Table of films that contain nitrogen with mean nearest-neighbour distance and surface energy

This table covers 9 films that contain nitrogen. It shows the mean nearest-neighbour distance and surface energy of each. The values were computed with PET-OMAD-S, using UPET.

\begin{tabular}{lrrrr}
\hline
crystal & crystal structure & film & mean nearest-neighbour distance (Å) & surface energy (J/m²) \\
\hline
Nb2CN(11-20) & P-6m2 & 6.0 Å & 2.10 & 2.7 \\
ScB2N3(100) & C2/m & 10.9 Å & 1.58 & 0.4 \\
WN(11-20) & WC type & 5.7 Å & 2.09 & 1.8 \\
TaNO(010) & P2\_1/c & 5.1 Å & 1.93 & 3.1 \\
Hf2CN(110) & P4/mmm & 4.5 Å & 2.16 & 1.7 \\
Hf3NbN4(100) & C2/m & 15.5 Å & 2.16 & 2.4 \\
Zr2CN(110) & P4/mmm & 7.0 Å & 2.25 & 1.7 \\
V3GeN(110) & Cmcm & 8.6 Å & 2.03 & 2.3 \\
HfNbCN(11-20) & R3m & 8.0 Å & 2.13 & 3.1 \\
\hline
\end{tabular}

The mean nearest-neighbour distance ranges from 1.58 Å to 2.25 Å. The low end is ScB2N3(100). The high end is Zr2CN(110). The mean nearest-neighbour distance and the surface energy seem unrelated in this set.